A table of point defects in crystals that contain cobalt with their maximum atomic spin moment and density of states near the Fermi level

Here we collect 10 point defects in crystals that contain cobalt together with their maximum atomic spin moment and density of states near the Fermi level. Every value was calculated with r2SCAN+rVV10, using the unnamed code. We did not relax the structures with the same method: that step had already been done with r2SCAN.

\begin{tabular}{lrrrr}
\hline
crystal & crystal structure & defect & max. spin moment of an atom (μB) & DOS within 0.4 eV of the Fermi level (states/eV per atom) \\
\hline
CoNi9Pd2 & P4/mmm & Ni vacancy (site 2 of 4), cell of 47 atoms & 2.12 & 1.10 \\
Hf3NbCo8 & R3m & Co-on-Hf antisite (next to 12 Co, 3 Hf and 1 Nb), cell of 36 atoms & 1.73 & 0.95 \\
Co5Ni4 & I4/mmm & far pair of Au dopants, cell of 27 atoms & 1.99 & 0.86 \\
Co2B & I4/mcm & 25\% P & 1.32 & 0.76 \\
FeCo3 & P4/mmm & Pt-doped, cell of 32 atoms & 2.92 & 0.75 \\
Nb2Co9W & R3m & Nb vacancy (site 2 of 2), cell of 35 atoms & 1.48 & 0.69 \\
Ga5Fe3Co8 & R-3m & Fe vacancy (site 1 of 2), cell of 47 atoms & 2.99 & 0.62 \\
TiCo & CsCl type & middle pair of Fe dopants, cell of 32 atoms & 1.43 & 0.57 \\
TaNb2Co3 & P4/mmm & W-doped, cell of 24 atoms & 1.73 & 0.50 \\
CoCu2Ag & P3m1 & 25\% Fe & 3.18 & 0.47 \\
\hline
\end{tabular}

The maximum atomic spin moment is largest for CoCu2Ag with 25% Fe, at 3.18 μB, and smallest for Co2B with 25% P, at 1.32 μB. The maximum atomic spin moment and the density of states near the Fermi level do not appear to be related in any clear way here. The mean maximum atomic spin moment is 1.65 μB for the 3 crystals that contain niobium and 2.28 μB for all the others.